Calculations with PBE in VASP 6.6.1 gave the maximum atomic spin moment and volume per atom of the 17 crystals that contain chromium in this table. Unlike the other columns, the mean atomic mass comes from the formula, not from the calculations.

```
crystal                    max. spin moment of an atom (μB)  volume per atom (Å³)  mean atomic mass (u)
Y4Cr6Pt7 (R-3m)                                        3.16                  18.1                   120
Zn6Cr7Ge2 (Fd-3m)                                      3.15                  14.8                    60
Mn4CrCo10Si5 (R-3m)                                    3.00                  11.1                    50
MgCr4Se8 (R3m)                                         2.90                  21.4                    66
CrAlO3 (R3c)                                           2.85                   9.4                    25
CrWSb2 (P-6m2)                                         2.83                  19.7                   120
LaCrO3 (cubic perovskite)                              2.64                  11.8                    48
VCrS4 (P222_1)                                         2.27                  25.1                    39
Y4CrGa12 (Im-3m)                                       1.96                  19.0                    73
Zr6Hf4Cr3Ge (P6_3/mmc)                                 1.43                  20.2                   106
V2Cr2Fe2Si5 (Ibam)                                     1.15                  12.0                    42
TaCr3FeW (P-3m1)                                       1.04                  13.2                    96
CrCu2W3B (Fd-3m)                                       0.59                  12.9                   106
YCr6SiGe5 (Cmcm)                                       0.00                  14.2                    61
Nb5Cr4Ni4Ge (I4/mcm)                                   0.00                  14.0                    70
VCrSi4 (P2)                                            0.00                  12.3                    36
TiCrSi4 (P2)                                           0.00                  13.0                    35
```

The mean atomic mass gives no clear guide to the maximum atomic spin moment here. A near-equal mean atomic mass (60 u against 61 u) does not give Zn6Cr7Ge2 and YCr6SiGe5 a similar maximum atomic spin moment. It is 3.15 μB for Zn6Cr7Ge2 and 0.00 μB for YCr6SiGe5. Split the table: 5 crystals contain silicon, with a mean maximum atomic spin moment of 0.83 μB. The others average 2.07 μB.

Such calculations leave open whether every crystal here can be made. Some exist only on paper.